## Volume per atom and effective electron mass in crystals of 5 elements, calculated values

Values of volume per atom and effective electron mass for 11 crystals of 5 elements. They were calculated in the unnamed plane-wave code with PBE.

| crystal | volume per atom (Å³) | electron mass (mₑ) |
|---|---|---|
| MgZn5Al3GaO12 (Cm) | 11.0 | 0.261 |
| Zn4Cd2TeSe2S3 (Cm) | 24.6 | 0.096 |
| ZnBe3Te2SeS (Cm) | 20.7 | 0.288 |
| Mg2Zn3CdSe5S (P3m1) | 25.1 | 0.141 |
| BaNaLaTeO6 (F-43m) | 14.1 | 2.910 |
| Ba4Zn3CdSe4O4 (Pm) | 23.6 | 0.317 |
| Zn6Be4Te6Se3S (Pm) | 24.2 | 0.138 |
| ZrHf2Si4SnO16 (Immm) | 10.4 | 0.637 |
| Ba4ZrHf2PbO12 (I4/mmm) | 15.3 | 0.556 |
| Al2Ga2SiGeO10 (P1) | 12.0 | 0.382 |
| Mg4SiGeSn2O12 (R3) | 10.4 | 0.339 |

Volume per atom and effective electron mass tend to move in opposite directions. Where the volume per atom is larger, the effective electron mass is mostly smaller. BaNaLaTeO6 goes against this: its volume per atom is larger than that of Mg4SiGeSn2O12 (14.1 Å³ against 10.4 Å³), yet its effective electron mass is larger (2.910 mₑ against 0.339 mₑ). The 3 crystals that contain barium have a mean effective electron mass of 1.261 mₑ. The others have a mean effective electron mass of 0.285 mₑ.